### Crystals of space group P3m1: lattice parameter a and density

We take 6 crystals of space group P3m1 and compare their lattice parameter a and density, calculated with PBE+D3(BJ) using GPAW. The formula alone gives the mean atomic mass. It does not depend on the calculations.

```
crystal    a (Å)  mean atomic mass (u)  density (g/cm³)
Bi2SbSe3   4.163                   129              7.6
W4Te3Se5   3.355                   126              9.8
MgZnO2     3.273                    30              4.2
AlAuSeS    4.045                    84              6.0
VMoSe2S2   3.214                    61              5.6
NbMoTeSe3  3.389                    92              7.1
```

On the whole, the crystals with a larger lattice parameter a are also the ones with a higher mean atomic mass. Take AlAuSeS and W4Te3Se5: the lattice parameter a is larger for AlAuSeS (4.045 Å against 3.355 Å), but the mean atomic mass is lower (84 u against 126 u).